Distance to the site's neighbours and change in volume per atom, calculated for point defects in crystals that contain oxygen

Calculated with SevenNet-l3i5 in SevenNet, the distance to the site's neighbours and change in volume per atom of 12 point defects in crystals that contain oxygen are listed here.

```
crystal    crystal structure                      defect  mean distance to neighbours (Å)  change in volume (%)
MnAlO3                   P-1   F-doped, cell of 30 atoms                            2.015                   1.4
RuO2                P4_2/mnm   N-doped, cell of 24 atoms                            1.918                   0.3
Sc2Ge2O7                C2/m  Si-doped, cell of 33 atoms                            1.652                  -1.6
MgCu2O3                 Pmmn   C-doped, cell of 48 atoms                            1.964                  -0.4
MgO                rock salt  Cl-doped, cell of 32 atoms                            2.341                   5.6
K2TaNbO6                  Pm                     8.33% P                            2.352                   7.9
YTaO4                   P2/c                     6.25% N                            1.984                   0.4
Ba2ZrTiO6              Fm-3m                     8.33% N                            2.063                   1.0
Hf2SiSnO8              I-4m2  Bi-doped, cell of 48 atoms                            2.085                   1.3
La2O3                  P-3m1  Cl-doped, cell of 30 atoms                            2.756                   3.7
TiWBi2O8                  C2                     6.25% N                            1.958                  -0.6
ScTaPb2O6               Amm2  Sb-doped, cell of 30 atoms                            2.059                  -0.1
```

Change in volume per atom and distance to the site's neighbours tend to rise together in this table. F-doped MnAlO3 and Ba2ZrTiO6 with 8.33% N go against this tendency. The change in volume per atom of F-doped MnAlO3 is 1.4 % and that of Ba2ZrTiO6 with 8.33% N is 1.0 %, but the distance to the site's neighbours of F-doped MnAlO3, 2.015 Å, is smaller than that of Ba2ZrTiO6 with 8.33% N, 2.063 Å. Change in volume per atom ranges from -1.6 % for Si-doped Sc2Ge2O7 to 7.9 % for K2TaNbO6 with 8.33% P.